### Calculated maximum zone-centre phonon frequency without LO shift and lattice parameter b of crystals of space group P2 that contain oxygen

The table below lists the maximum zone-centre phonon frequency without LO shift and lattice parameter b of 14 crystals of space group P2 that contain oxygen, all calculated with PBEsol in the unnamed code.

```
crystal    max. phonon at Γ, no LO shift (cm⁻¹)  b (Å)
SnCO4                                      1328   4.17
SiCO4                                      1255   4.38
GeCO4                                      1161   4.38
SiGeO4                                     1090   4.96
MgTa2SiO8                                   855   5.48
GaCuW2O8                                    851   5.63
MgHfTa2O8                                   839   5.69
MgTiTa2O8                                   838   5.64
MgZrTa2O8                                   834   5.69
TaNbGa2O8                                   814   5.57
Sc2TaNbO8                                   812   5.67
ZrTi3O8                                     794   5.54
Na6WSnO8                                    774   6.60
TaNbBi2O8                                   744   5.61
```

Of all the crystals here, Na6WSnO8 has the largest lattice parameter b (6.60 Å) and SnCO4 the smallest (4.17 Å). There is a clear tendency here for a higher maximum zone-centre phonon frequency without LO shift to come with a smaller lattice parameter b. The trend does not hold for MgHfTa2O8 and ZrTi3O8. With 839 cm⁻¹ against 794 cm⁻¹, MgHfTa2O8 is the one whose maximum zone-centre phonon frequency without LO shift is higher, but its lattice parameter b is larger (5.69 Å against 5.54 Å). On average, the lattice parameter b is 4.31 Å for the 3 crystals that contain carbon and 5.64 Å for the others.